We collect here the density of states near the Fermi level and net spin moment per atom of 8 crystals that contain vanadium. LDA calculations in SIESTA provide every value. All calculations start from structures that rev-vdW-DF2 had already relaxed.

```json
[
  {"crystal": "V2Te2SeS", "structure": "P3m1", "DOS within 0.2 eV of the Fermi level (states/eV per atom)": 0.76, "net moment per atom (μB)": 0.274},
  {"crystal": "VMoS4", "structure": "P-6m2", "DOS within 0.2 eV of the Fermi level (states/eV per atom)": 0.45, "net moment per atom (μB)": 0.075},
  {"crystal": "VSe2", "structure": "R3m", "DOS within 0.2 eV of the Fermi level (states/eV per atom)": 0.75, "net moment per atom (μB)": 0.115},
  {"crystal": "VWSeS3", "structure": "P3m1", "DOS within 0.2 eV of the Fermi level (states/eV per atom)": 0.43, "net moment per atom (μB)": 0.099},
  {"crystal": "VS2", "structure": "P6_3/mmc", "DOS within 0.2 eV of the Fermi level (states/eV per atom)": 1.02, "net moment per atom (μB)": 0.000},
  {"crystal": "VSnSe2S2", "structure": "P-3m1", "DOS within 0.2 eV of the Fermi level (states/eV per atom)": 0.31, "net moment per atom (μB)": 0.168},
  {"crystal": "VSnSe3S", "structure": "P3m1", "DOS within 0.2 eV of the Fermi level (states/eV per atom)": 0.57, "net moment per atom (μB)": 0.180},
  {"crystal": "TiVSe3S", "structure": "P3m1", "DOS within 0.2 eV of the Fermi level (states/eV per atom)": 0.44, "net moment per atom (μB)": 0.151}
]
```

Knowing the net spin moment per atom of a crystal here tells little about its density of states near the Fermi level. At the top of the range in density of states near the Fermi level stands VS2 with 1.02 states/eV per atom. At the bottom stands VSnSe2S2 with 0.31 states/eV per atom.